Table of distance to the site's neighbours, density of states near the Fermi level and change in volume per atom: point defects in crystals that contain molybdenum

Listed below are 7 point defects in crystals that contain molybdenum with their distance to the site's neighbours, density of states near the Fermi level and change in volume per atom. All values were calculated with r2SCAN, using VASP.

```
crystal,crystal structure,defect,mean distance to neighbours (Å),DOS within 0.4 eV of the Fermi level (states/eV per atom),change in volume (%)
HfMo2,cubic Laves,25% Sc,3.17,0.642,0.159
TaMo5,Cmmm,5% Pb,2.86,0.553,1.899
Mo,bcc,"Ag-doped, cell of 32 atoms",2.80,0.618,0.284
WMo2,CdI2 type,25% Zr,2.79,0.492,2.383
MoN,P6_3/mmc,6.25% O,2.23,0.434,0.320
WMo7N8,Pmm2,"Ta-doped, cell of 32 atoms",2.23,0.360,0.460
W4Mo3N7,P-6m2,16.7% Nb,2.23,0.506,0.446
```

As a rule, though with exceptions, a crystal with a higher density of states near the Fermi level here also has a larger distance to the site's neighbours. Not every pair follows the tendency. Ag-doped Mo has a higher density of states near the Fermi level than TaMo5 with 5% Pb (0.618 states/eV per atom and 0.553 states/eV per atom), but its distance to the site's neighbours is smaller (2.80 Å and 2.86 Å).